The table below collects the volume per atom, density and minimum direct gap for 9 crystals that contain indium, computed with LAK in VASP 6.6.1. One column doesn't come from the calculations at all. The mean atomic mass follows directly from each formula.

```
crystal,mean atomic mass (u),volume per atom (Å³),density (g/cm³),minimum direct gap (eV)
In4As3P (R3m),89,29.10,5.1,0.444
In3As2P (P3m1),88,28.86,5.0,0.526
AlIn2As3 (I-4m2),80,27.67,4.8,0.917
GaIn2AsP2 (P3m1),73,25.84,4.7,0.618
InAgO2 (R-3m),64,15.43,6.9,1.592
AlInAsP (P3m1),62,25.03,4.1,1.516
Sc2InN3 (P-3m1),41,12.12,5.6,2.673
Zn3AlInO6 (R3m),39,11.81,5.5,1.967
InHO2 (Pa-3),37,9.68,6.3,2.531
```

On the whole, volume per atom and minimum direct gap pull in opposite directions, in the sense that crystals whose volume per atom is larger mostly have a smaller minimum direct gap. Take AlIn2As3 and GaIn2AsP2, though. The volume per atom of AlIn2As3 is larger, 27.67 Å³ to 25.84 Å³, but its minimum direct gap, at 0.917 eV, is larger than the 0.618 eV of GaIn2AsP2.